**Point defects in crystals that contain gallium: change in volume per atom and distance to the site's neighbours**

Using GPAW 26.7.0 and the PBEsol method, we computed the change in volume per atom and distance to the site's neighbours for 21 point defects in crystals that contain gallium, and the table gathers them in one place.

```
crystal      crystal structure                                             defect  change in volume (%)  mean distance to neighbours (Å)
AlGa2As3                  P3m1                         Ge-doped, cell of 24 atoms                 0.328                           2.4508
Ga4SbAs3                  P3m1                         Pb-doped, cell of 32 atoms                 2.440                           2.7667
Ga3Ru                 P4_2/mnm                                           8.33% Pb                 2.748                           2.6929
GaCuSe2                  I-42d                                             25% Si                 0.608                           2.4404
GaMoAs                    Fmm2  11.1% Sb, +0.8% biaxial strain in the (110) plane                 0.763                           2.9250
Hf5Ga3                P6_3/mcm                                           16.7% Ge                -0.585                           2.9324
AlGa5As6                  P3m1                         Fe-doped, cell of 36 atoms                -0.516                           2.3754
LiGaSeS                 Pmn2_1                         Hg-doped, cell of 32 atoms                 0.876                           2.6019
Ga2Pt             antifluorite                         Zn-doped, cell of 24 atoms                -0.220                           2.5926
MgGaAu                   P-62m                         Ag-doped, cell of 27 atoms                -0.402                           2.7369
Ga4B2Sb3As3               P3m1                                             25% Sn                 3.089                           2.8910
GaSb               zinc blende                                             25% Ge                 2.671                           2.7108
SrGa2                   P6/mmm                         Ta-doped, cell of 24 atoms               -10.308                           3.0352
Ga8SbAs7                   R3m                         Pb-doped, cell of 48 atoms                 1.762                           2.7208
Ga6SbAs5                  P3m1                         Si-doped, cell of 36 atoms                 0.226                           2.4318
GaInAs2                   P3m1                         Ge-doped, cell of 36 atoms                -0.046                           2.5408
Al4Ga4SbAs7                 Pm                         Zn-doped, cell of 32 atoms                -0.422                           2.4374
LiGa2Ni                Heusler                         Ru-doped, cell of 32 atoms                 1.162                           2.5768
LiGa2Ir                 I4/mmm  12.5% Pd, +1.5% biaxial strain in the (001) plane                 0.352                           2.8107
Ga5SbAs4                   R3m                         Zn-doped, cell of 30 atoms                -1.088                           2.4410
GaAlAs2                     Cm    25% Se, −0.8% biaxial strain in the (100) plane                 2.336                           2.5331
```

In this table, the change in volume per atom and the distance to the site's neighbours show no clear relation to each other. If we separate the 4 crystals that contain aluminium from the rest, the mean distance to the site's neighbours comes to 2.4492 Å for that group and 2.6969 Å for the others.